The data set covers 16 crystals of space group C2/m. For each of them the table gives the mean nearest-neighbour distance, formation energy and density, calculated with PBE in CP2K 2026.2.

| crystal | mean nearest-neighbour distance (Å) | formation energy (eV/atom) | density (g/cm³) |
|---|---|---|---|
| BaHf2O5 | 2.0897 | -3.437 | 7.9 |
| LaLuO3 | 2.2709 | -3.360 | 8.0 |
| Y2Si2O7 | 1.7562 | -3.210 | 3.9 |
| Na2Al3AgO6 | 2.0713 | -2.262 | 4.5 |
| Cs2LaLuS4 | 2.9507 | -1.854 | 4.8 |
| Mn5O8 | 1.9097 | -1.801 | 4.8 |
| Ga4SnO8 | 1.9194 | -1.717 | 5.5 |
| K2LaScTe4 | 3.1691 | -1.381 | 4.4 |
| ZrHf2SnS8 | 2.5653 | -1.257 | 4.8 |
| Ta2Nb5N7 | 2.1770 | -1.062 | 10.2 |
| LuYNi4Si4 | 2.4422 | -0.824 | 6.8 |
| MgZn2Cd2Se5 | 2.7041 | -0.586 | 5.9 |
| W3MoSi8 | 2.6088 | -0.332 | 8.8 |
| Co3RuSi8 | 2.3258 | -0.326 | 5.2 |
| Ge4SeS3 | 2.7376 | -0.245 | 4.6 |
| Rb4PdPtC4 | 2.1936 | -0.040 | 4.2 |

The density and the mean nearest-neighbour distance appear unrelated in this set of crystals. The density is highest for Ta2Nb5N7, at 10.2 g/cm³, and lowest for Y2Si2O7, at 3.9 g/cm³.